Mean nearest-neighbour distance, maximum zone-centre phonon frequency without LO shift, minimum optical phonon frequency and density of crystals of space group P-6m2 that contain iodine

Here we look at 10 crystals of space group P-6m2 that contain iodine. For each one, PBEsol calculations in VASP 6.6.1 gave the mean nearest-neighbour distance, maximum zone-centre phonon frequency without LO shift, minimum optical phonon frequency and density shown in the table.

```
crystal    mean nearest-neighbour distance (Å)  max. phonon at Γ, no LO shift (cm⁻¹)  min. optical phonon at Γ (cm⁻¹)  density (g/cm³)
Sn2SbI                                  3.1388                                140.66                             50.5             6.17
KSr2AsI2                                3.2810                                176.11                             44.4             4.06
K3IBr2                                  3.3358                                153.64                             43.2             2.95
RbSr2AsI2                               3.3192                                169.23                             42.3             4.27
CsSr2AsI2                               3.3464                                166.83                             40.2             4.46
ScCu2IN2                                2.1530                                430.56                             38.5             6.42
NaSr2AsI2                               3.1696                                185.26                             37.7             4.20
In3IBr2                                 3.2727                                116.14                             37.2             4.91
Ag3IBr2                                 2.8786                                140.77                            -26.4             6.84
CaCdAsI                                 2.8977                                228.94                            -61.6             4.39
```

Where the mean nearest-neighbour distance is larger, the density is usually lower. An exception is CsSr2AsI2: its mean nearest-neighbour distance is larger than that of KSr2AsI2 (3.3464 Å against 3.2810 Å), yet its density is higher (4.46 g/cm³ against 4.06 g/cm³).

Mean density: 4.28 g/cm³ for the 5 crystals that contain arsenic, 5.46 g/cm³ for all others. For Sn2SbI the mean nearest-neighbour distance is 3.1388 Å and the density 6.17 g/cm³. For NaSr2AsI2 these are 3.1696 Å and 4.20 g/cm³: nearly the same mean nearest-neighbour distance, clearly different density.

A negative value in this phonon table marks an imaginary frequency, and an imaginary frequency means the structure is unstable in this form.